The following table gives the surface energy, band gap and work function for 13 films with (11-20) faces that contain tellurium. Every entry is the result of a PBEsol calculation performed with VASP.

```
crystal            crystal structure   film  surface energy (J/m²)  band gap (eV)  work function (eV)
SnPbTe2(11-20)                  R-3m  6.8 Å                   0.49           0.00                4.39
In3TeSeS(11-20)                 P3m1  8.3 Å                   0.30           0.00                4.33
AuGe2SbTe5(11-20)               P3m1  6.4 Å                   0.39           0.00                4.47
NiTeSe(11-20)                   P3m1  9.2 Å                   0.77           0.00                4.81
Ga2Te3(11-20)                   R-3m  6.1 Å                   0.44           0.00                4.87
NiTe(11-20)                NiAs type  9.9 Å                   0.73           0.00                4.64
NiCuTeSe(11-20)                  R3m  7.3 Å                   0.33           0.00                4.77
AlAuTe2(11-20)                   R3m  6.7 Å                   0.18           0.00                4.80
TlBiTe2(11-20)                  R-3m  6.7 Å                   0.49           0.00                4.38
ZnCuTe2(11-20)                  P3m1  4.1 Å                   0.37           0.00                5.28
MnNiTe2(11-20)                  R-3m  7.6 Å                   0.67           0.00                4.58
FeTe(11-20)                NiAs type  8.0 Å                   0.95           0.00                4.57
AlInTeC(11-20)                   R3m  5.4 Å                   0.61           0.00                4.32
```

I can see no clear relation between work function and surface energy in this table. Of the crystals in the table, FeTe(11-20) has the highest surface energy, 0.95 J/m², and AlAuTe2(11-20) the lowest, 0.18 J/m².